## Crystals that contain selenium: formation energy and mean nearest-neighbour distance

The values in the following table are formation energy and mean nearest-neighbour distance for 15 crystals that contain selenium, all computed with LDA in SIESTA 5.4.2.

| crystal | formation energy (eV/atom) | mean nearest-neighbour distance (Å) |
|---|---|---|
| GeSnSeS3 (P3m1) | −0.363 | 2.538 |
| WMo3Se8 (P-6m2) | −0.682 | 2.529 |
| TiSeS (R3m) | −1.230 | 2.457 |
| Ca3MgSe4 (Imm2) | −1.806 | 2.749 |
| MgPb5Se2S4 (Amm2) | −0.676 | 2.720 |
| SnPb2TeSe2 (I4/mmm) | −0.481 | 3.025 |
| Hg6Se5S (P3m1) | −0.251 | 2.585 |
| InSbTe2Se (R3m) | −0.266 | 2.917 |
| WSe2 (P4_2/mnm) | −0.022 | 2.480 |
| TaMoSe4 (P2/m) | −0.627 | 2.557 |
| TiPtSe4 (P2/m) | −0.687 | 2.536 |
| Nb2W2TeSe4S3 (Cm) | −0.818 | 2.476 |
| ReSnSe4 (P-6m2) | −0.017 | 2.638 |
| ReMoSe3S (P3m1) | −0.469 | 2.475 |
| Cd6TeSe5 (P3m1) | −0.414 | 2.610 |

Knowing the formation energy of a crystal here says little about its mean nearest-neighbour distance. ReSnSe4 has the highest formation energy here, at −0.017 eV/atom, and Ca3MgSe4 the lowest, at −1.806 eV/atom.